Here are 9 crystals of space group Pa-3 with their Debye temperature and bulk modulus. The values come from r2SCAN+D3(BJ) calculations run in VASP. The mean atomic mass column isn't a calculated result. It follows directly from the formula.

| crystal | elastic Debye temperature (K) | mean atomic mass (u) | bulk modulus (GPa) |
|---|---|---|---|
| RuS2 | 627.1 | 55 | 189.84 |
| RuSe2 | 457.6 | 86 | 156.03 |
| TiS2 | 463.1 | 37 | 115.07 |
| TiSe2 | 325.7 | 69 | 95.99 |
| AlP | 595.2 | 29 | 90.52 |
| AlAs | 425.3 | 51 | 76.56 |
| HfTe2 | 213.0 | 145 | 73.13 |
| TiTe2 | 262.2 | 101 | 58.57 |
| AlSb | 314.2 | 74 | 57.01 |

The bulk modulus runs from 57.01 GPa for AlSb up to 189.84 GPa for RuS2. Crystals with a higher bulk modulus mostly have a higher Debye temperature as well, though not in every case. Compare RuSe2 and AlP: RuSe2 has a bulk modulus of 156.03 GPa and AlP one of 90.52 GPa, so RuSe2 has the higher bulk modulus. Its Debye temperature is lower, though: 457.6 K for RuSe2, 595.2 K for AlP. HfTe2 and AlSb are another exception: HfTe2 has the higher bulk modulus (73.13 GPa against 57.01 GPa), yet its Debye temperature is lower (213.0 K against 314.2 K). Down one group: AlP 90.52 GPa, AlAs 76.56 GPa, AlSb 57.01 GPa. The bulk modulus decreases at each step. Mean bulk modulus: 74.70 GPa for the 3 crystals that contain aluminium, 114.77 GPa for all others.